### Crystals that contain indium: elastic constant C33 and Young's modulus

For 10 crystals that contain indium, the elastic constant C33 and Young's modulus were calculated with MACE-MPA-0 using MACE 0.3.16. The results are collected in the following table.

| crystal | structure | C33 (GPa) | Young's modulus (GPa) |
|---|---|---|---|
| Al3GaInN5 | R3m | 386 | 233 |
| InN | wurtzite | 183 | 135 |
| La2GaInNi8 | P-6m2 | 226 | 125 |
| In2CO | P-6m2 | 146 | 84 |
| Al2GaIn3As6 | P-4m2 | 82 | 67 |
| ScAl2InSe6 | R3 | 100 | 64 |
| YInSeO | R3m | 71 | 63 |
| InAlSb2 | P-4m2 | 62 | 53 |
| In2CuAsSe2 | I-4m2 | 68 | 52 |
| Mg2InAgS4 | I-42m | 66 | 42 |

Ordering the crystals by elastic constant C33 shows that the Young's modulus mostly follows. Those with a higher elastic constant C33 usually have a higher Young's modulus. The trend does not hold for all pairs. The elastic constant C33 of La2GaInNi8 is higher than that of InN (226 GPa against 183 GPa), but its Young's modulus is lower (125 GPa against 135 GPa).

Taken as a group, the 3 crystals that contain gallium have a mean Young's modulus of 142 GPa, against 70 GPa for the rest of the table. The crystals Al3GaInN5 and Mg2InAgS4 mark the two ends of the range in Young's modulus, with 233 GPa and 42 GPa, respectively.